Crystals that contain arsenic: minimum optical phonon frequency, Debye temperature and Poisson's ratio

What we had here were 6 crystals that contain arsenic, and for each of them we calculated the minimum optical phonon frequency, Debye temperature and Poisson's ratio with LAK, using VASP 6.6.1.

\begin{tabular}{lrrr}
\hline
crystal & min. optical phonon at Γ (cm⁻¹) & elastic Debye temperature (K) & Poisson's ratio \\
\hline
Al3As2P (I-4m2) & 114.90 & 463.58 & 0.2322 \\
Al3Sb2As (P3m1) & 53.41 & 333.99 & 0.2326 \\
Al4As3P (Pmm2) & 100.91 & 452.48 & 0.2338 \\
Al2InAsP2 (P3m1) & 82.36 & 411.05 & 0.2502 \\
Ca3SbAs (Pmm2) & 78.18 & 241.02 & 0.2720 \\
K2Ca2BiAs (P4mm) & 50.76 & 189.30 & 0.2737 \\
\hline
\end{tabular}

- When we lined up Debye temperature against Poisson's ratio, the crystals with a higher Debye temperature mostly had a lower Poisson's ratio, though not in every case.
- Al4As3P and Al3Sb2As were among the cases that broke the trend. With 452.48 K, Al4As3P had a Debye temperature that was higher than the 333.99 K of Al3Sb2As, and still its Poisson's ratio of 0.2338 was higher than the 0.2326 of Al3Sb2As.
- For Poisson's ratio, the range ran from 0.2322 for Al3As2P up to 0.2737 for K2Ca2BiAs.